Band gap and density calculated for crystals of space group P3m1

Calculations with LDA in SIESTA give the band gap and density of the 8 crystals of space group P3m1 listed in the table below.

| crystal | band gap (eV) | density (g/cm³) |
|---|---|---|
| GaNiCu | 0.0 | 9.034 |
| HfV5CN5 | 0.0 | 7.954 |
| Hg3SeS2 | 0.0 | 7.942 |
| HfPI | 1.4 | 7.395 |
| Zn6Se5S | 1.6 | 5.364 |
| Ga4In4Se5S3 | 0.5 | 5.137 |
| ZrSeS | 0.3 | 4.989 |
| MgZnO2 | 1.9 | 4.389 |

On the whole, the density is lower where the band gap is larger. This is a tendency, not a strict law. One departure from the rule is found in HfPI, whose band gap of 1.4 eV is larger than the 0.3 eV of ZrSeS, while its density of 7.395 g/cm³ is higher than the 4.989 g/cm³ of ZrSeS.